To get a feel for how such data can be read, we start from a table of 8 crystals of space group F222. Their phonon-limited resistivity at 300 K, electron mean free path at 300 K and formation energy were calculated with r2SCAN in the unnamed plane-wave code.

```
crystal,resistivity from phonons at 300 K (μΩ cm),electron mean free path at 300 K (nm),formation energy (eV/atom)
TiVSi2Ge2,17,13.68,-0.3369
TiNbSi4,12,20.29,-0.5359
TiWSi4,25,9.76,-0.3962
ZrTiSi2Ge2,16,9.16,-0.4480
TiWSi2Ge2,42,6.12,-0.2207
TaSiGe,33,7.29,-0.2635
TiMoSi4,25,9.99,-0.4773
TiNbSi2Ge2,14,16.88,-0.4283
```

Of all the crystals listed, TiWSi2Ge2 has the highest formation energy (-0.2207 eV/atom) and TiNbSi4 the lowest (-0.5359 eV/atom). As a rule of thumb for this table, a higher phonon-limited resistivity at 300 K mostly comes with a higher formation energy, even if not every pair of crystals follows it.

We should not expect the rule to hold for every pair. For TiMoSi4 and TiNbSi2Ge2, the phonon-limited resistivity at 300 K values are 25 μΩ cm and 14 μΩ cm, so TiMoSi4 has the higher one, but the formation energy values are -0.4773 eV/atom and -0.4283 eV/atom, and the formation energy of TiMoSi4 is lower. It can also help to split the table into groups. The 5 crystals that contain germanium have a mean formation energy of -0.3395 eV/atom, while the rest have a mean of -0.4698 eV/atom.